Listed below are 12 crystals of space group R3m. Their mean nearest-neighbour distance, density of states near the Fermi level, Fermi velocity and formation energy were calculated in GPAW with PBEsol.

```
crystal,mean nearest-neighbour distance (Å),DOS within 0.2 eV of the Fermi level (states/eV per atom),mean Fermi velocity (×10⁵ m/s),formation energy (eV/atom)
InBSb2,2.4158,0.218,4.67,0.432
NbSi2B,2.2875,0.409,5.33,0.033
CdSiP2,2.2939,0.287,3.66,-0.007
InAuSeS,2.6988,0.457,5.67,-0.222
TaWC,2.1297,0.514,5.14,-0.279
InCuTeS,2.4227,0.283,3.51,-0.291
InAgSeS,2.7055,0.261,4.04,-0.351
HfMoSiC,2.2784,0.442,3.60,-0.440
TaVSiC,2.2106,0.895,3.51,-0.444
HfTiC,2.1595,0.577,3.25,-0.678
KMoSO,2.3328,0.451,4.32,-1.090
NaMoSO,2.2672,0.404,4.49,-1.180
```

Mean nearest-neighbour distance ranges from 2.1297 Å for TaWC to 2.7055 Å for InAgSeS. On the whole, the larger the mean nearest-neighbour distance, the lower the density of states near the Fermi level. For InAuSeS the mean nearest-neighbour distance is larger than for CdSiP2 (2.6988 Å, 2.2939 Å), but the density of states near the Fermi level is higher (0.457 states/eV per atom, 0.287 states/eV per atom). The tendency also fails for KMoSO and NaMoSO: with a larger mean nearest-neighbour distance than NaMoSO (2.3328 Å against 2.2672 Å), KMoSO still has a higher density of states near the Fermi level (0.451 states/eV per atom against 0.404 states/eV per atom).